# Computed surface energy and mean nearest-neighbour distance for films with (10-10) faces

The table lists the surface energy and mean nearest-neighbour distance of 11 films with (10-10) faces, calculated with MACE-MPA-0 in MACE.

```
crystal          crystal structure    film  surface energy (J/m²)  mean nearest-neighbour distance (Å)
RhB(10-10)               NiAs type  11.6 Å                  2.619                                 2.07
Cr2N(10-10)                  P-31m  16.3 Å                  2.577                                 1.91
Ti2CrN3(10-10)               P-3m1   5.2 Å                  2.377                                 1.91
NiRu(10-10)                   R-3m   3.8 Å                  2.276                                 2.49
Fe2Si(10-10)                 P-3m1  10.1 Å                  2.269                                 2.36
NiCu(10-10)                   R-3m   4.3 Å                  1.871                                 2.41
NiPdSi(10-10)                P-62m  21.1 Å                  1.657                                 2.36
MgO(10-10)                wurtzite  14.3 Å                  1.291                                 1.96
CaAg4Bi2(10-10)               R-3m   4.2 Å                  0.567                                 2.91
MgTe(10-10)               wurtzite  11.9 Å                  0.285                                 2.76
Sn3Se2S(10-10)               P-3m1  10.8 Å                  0.204                                 2.79
```

As a tendency, the surface energy is lower for the crystals with a larger mean nearest-neighbour distance. NiRu(10-10) and MgO(10-10) run against this tendency. The mean nearest-neighbour distance is 2.49 Å for NiRu(10-10) and 1.96 Å for MgO(10-10), but the surface energy of NiRu(10-10), 2.276 J/m², is higher than that of MgO(10-10), 1.291 J/m².